# Mean nearest-neighbour distance and density of states near the Fermi level across crystals that contain gold, calculated values

The mean nearest-neighbour distance and density of states near the Fermi level of 15 crystals that contain gold are tabulated below. I obtained them from calculations with PBEsol, carried out in VASP.

```
crystal    structure  mean nearest-neighbour distance (Å)  DOS within 0.2 eV of the Fermi level (states/eV per atom)
K2Au3           Immm                                2.972                                                       0.21
Ag3Au3Sb2      P-6m2                                2.934                                                       0.29
Li2AuBi        F-43m                                2.897                                                       0.12
In4Au3Sn2       P3m1                                2.839                                                       0.34
LaAuSi        P6_3mc                                2.737                                                       0.51
InAuAs2       P4/mmm                                2.698                                                       0.48
SrAuSi3         I4mm                                2.649                                                       0.25
In3Cu4Au       P-6m2                                2.615                                                       0.32
CoAuSn2         Pmma                                2.567                                                       0.50
BeAu2         I4/mmm                                2.495                                                       0.25
Au6Si2B        P-62m                                2.472                                                       0.28
Au6Si2C        P-62m                                2.462                                                       0.35
LiAuPbN2       P-4m2                                2.280                                                       0.30
GaAu2BC2       P-6m2                                2.118                                                       0.27
VAu3O4         I-42m                                1.948                                                       0.39
```

I see no clear relation between density of states near the Fermi level and mean nearest-neighbour distance in this table. No crystal in the table exceeds LaAuSi in density of states near the Fermi level (0.51 states/eV per atom), and none falls below Li2AuBi (0.12 states/eV per atom).